The table lists the minimum optical phonon frequency and estimated Vickers hardness of 15 crystals of space group P3m1 that contain phosphorus, calculated with MACE-MPA-0 in MACE 0.3.16.

| crystal | min. optical phonon at Γ (cm⁻¹) | estimated Vickers hardness (GPa) |
|---|---|---|
| Al3PN2 | 123 | 9.88 |
| Al3P2N | 96 | 5.93 |
| Ga2PN | 90 | 5.46 |
| GaB2As2P | 84 | 7.56 |
| GaBSbP | 83 | 6.31 |
| Al2GaSbP2 | 60 | 5.19 |
| Al3SbAsP | 58 | 4.75 |
| Al2GaB3P6 | 57 | 6.26 |
| GaIn2As2P | 47 | 3.76 |
| In3As2P | 41 | 3.46 |
| Al4Ga2As5P | 40 | 5.19 |
| Al4B4As3P5 | 39 | 6.02 |
| In3SbP2 | 38 | 3.07 |
| In6As3P2N | 28 | 3.40 |
| Ga8Sb3As3P2 | 25 | 4.43 |

On the whole, the estimated Vickers hardness and the minimum optical phonon frequency rise together: where the estimated Vickers hardness is higher, the minimum optical phonon frequency is mostly higher too. Not every pair follows the tendency. Al4B4As3P5 has the higher estimated Vickers hardness (6.02 GPa, compared with 4.75 GPa for Al3SbAsP), yet its minimum optical phonon frequency is lower (39 cm⁻¹, compared with 58 cm⁻¹). Al3P2N and Al4B4As3P5 have nearly the same estimated Vickers hardness (5.93 GPa and 6.02 GPa), but clearly different values of minimum optical phonon frequency: 96 cm⁻¹ and 39 cm⁻¹.